# Crystals that contain oxygen, with calculated band gaps

This table gives the band gaps of 9 crystals that contain oxygen. The values come from HSE06 calculations run in the unnamed plane-wave code. Before these calculations, all structures were relaxed with PBE. The mean atomic mass follows directly from the formula of each crystal.

```
crystal     structure  mean atomic mass (u)  band gap (eV)
YCd4BiO4       P4/mmm                 81.15            0.0
NaBiO2           C2/c                 65.99            2.0
RbKCd2O3         R-3m                 56.77            0.8
ScTaO4           P2/c                 48.32            5.7
ZrTiSn2O6        Pmm2                 47.25            2.8
ScInO3            R3c                 41.55            4.2
Zn2Al2CdO6        R3m                 35.74            2.2
MgCoO2         Pmn2_1                 28.81            2.7
AlBO3            R-3c                 17.16            7.8
```

In most cases, the crystal with the higher mean atomic mass has the smaller band gap. Some pairs break this pattern. ScTaO4 and Zn2Al2CdO6 go against this tendency. ScTaO4 has the higher mean atomic mass of the two (48.32 u against 35.74 u). Yet its band gap is larger (5.7 eV against 2.2 eV). Another exception is the pair of ScInO3 and MgCoO2. ScInO3 has the higher mean atomic mass, with 41.55 u against 28.81 u. Yet the band gap of ScInO3 is larger, with 4.2 eV against 2.7 eV. The band gap ranges from 0.0 eV for YCd4BiO4 to 7.8 eV for AlBO3.